## Calculated ionisation energy and minimum direct gap for a set of films that contain germanium

For 11 films that contain germanium, the ionisation energy and minimum direct gap listed in the table are results of calculations carried out with GPAW at the HSE06@PBE level. Before these calculations, all structures were relaxed using PBE.

```
crystal          crystal structure              film  ionisation energy (eV)  minimum direct gap (eV)
Ge2SnTe2Se(010)                 Cm             4.2 Å                     4.9                     1.38
GeSnO4(001)                 P2_1/c             5.1 Å                     8.8                     2.65
In2Ge2O7(110)                 C2/m            15.9 Å                     8.8                     3.35
Si5Ge(11-20)                  P3m1   3.9 Å, H-capped                     5.5                     2.84
SiGe4(100)                    C2/m  17.4 Å, H-capped                     4.8                     1.42
Na2ZnGeO4(010)                C2/m             6.1 Å                     6.7                     4.17
Ge5Te4S(010)                    Cm             8.3 Å                     5.1                     1.34
SiGe(100)                     Pmma  15.8 Å, H-capped                     4.8                     1.54
CsRbGeF6(110)                F-43m            12.7 Å                    10.0                     8.10
MgGeN2(100)                 Pna2_1             8.3 Å                     5.7                     2.49
Ge2SnTe2S(010)                  Cm             8.4 Å                     5.0                     1.39
```

Taken together, the entries show the ionisation energy growing with the minimum direct gap in most cases, so that a larger minimum direct gap mostly goes with a higher ionisation energy. One pair that goes against it is SiGe(100) and Ge5Te4S(010). Although SiGe(100) has the larger minimum direct gap, 1.54 eV compared with 1.34 eV, its ionisation energy of 4.8 eV is lower than the 5.1 eV of Ge5Te4S(010). The minimum direct gap spans the range from 1.34 eV for Ge5Te4S(010) to 8.10 eV for CsRbGeF6(110).